## Crystals of two elements: formation energy and mean nearest-neighbour distance

Shown below are 20 crystals of two elements with their formation energy and mean nearest-neighbour distance. All values were calculated with PBEsol using SIESTA.

| crystal | structure | formation energy (eV/atom) | mean nearest-neighbour distance (Å) |
|---|---|---|---|
| Zr3S | P6_322 | -0.873 | 2.45 |
| Ta2S5 | Pmm2 | -0.725 | 2.33 |
| FeP | Pnma | -0.709 | 2.21 |
| ZnTe | zinc blende | -0.233 | 2.65 |
| PdPb2 | I4/mcm | -0.208 | 2.96 |
| Cr2Al | I4/mmm | -0.090 | 2.44 |
| InAg5 | R32 | -0.053 | 2.89 |
| Ag2Au | CdI2 type | -0.027 | 2.87 |
| Ti5Ag3 | Amm2 | -0.009 | 2.75 |
| Mg5Zn3 | Amm2 | 0.000 | 2.88 |
| Pt3Rh | Cmmm | 0.001 | 2.75 |
| Si5Ge3 | Pm | 0.013 | 2.38 |
| InNi3 | Pmmm | 0.026 | 2.49 |
| AgPt3 | Cu3Au type | 0.026 | 2.79 |
| AgSn2 | R-3m | 0.040 | 2.87 |
| SiSn7 | P-43m | 0.054 | 2.72 |
| Ru8W | I4/mmm | 0.092 | 2.67 |
| Cd3Ni | Cu3Au type | 0.096 | 2.90 |
| CaC2 | C2/c | 0.119 | 1.70 |
| ZnN | zinc blende | 0.355 | 1.96 |

There is no obvious connection here between the formation energy and the mean nearest-neighbour distance.